We computed the mean nearest-neighbour distance and band gap of 9 crystals that contain barium at the PBE level in Quantum ESPRESSO, and the table gathers the values.

| crystal | mean nearest-neighbour distance (Å) | band gap (eV) |
|---|---|---|
| Ba3GaPO7 (P6_3mc) | 1.89 | 3.320 |
| BaCd2SeC (P3m1) | 2.60 | 0.000 |
| Ba2SrTi3O9 (P4mm) | 2.08 | 1.840 |
| BaPtGe (P-6m2) | 2.85 | 0.000 |
| Ba2TeO (R-3m) | 3.06 | 1.060 |
| BaTiO3 (Pm) | 2.06 | 2.395 |
| BaTiSnPbO6 (F-43m) | 2.18 | 2.730 |
| Ba4PdO6 (R-3c) | 2.34 | 1.245 |
| Ba4Sn5PbO15 (P4/mmm) | 2.25 | 0.514 |

The mean nearest-neighbour distance and the band gap largely run against each other here: a larger mean nearest-neighbour distance usually comes with a smaller band gap. One exception is given by Ba2TeO and BaCd2SeC: the mean nearest-neighbour distance is larger for Ba2TeO (3.06 Å) than for BaCd2SeC (2.60 Å), while the band gap is larger for Ba2TeO (1.060 eV) than for BaCd2SeC (0.000 eV). The 3 crystals that contain titanium have a mean band gap of 2.322 eV, compared with 1.023 eV for the rest.

Calculations of this kind do not tell us whether all of these crystals can be made, and some of them exist only on paper.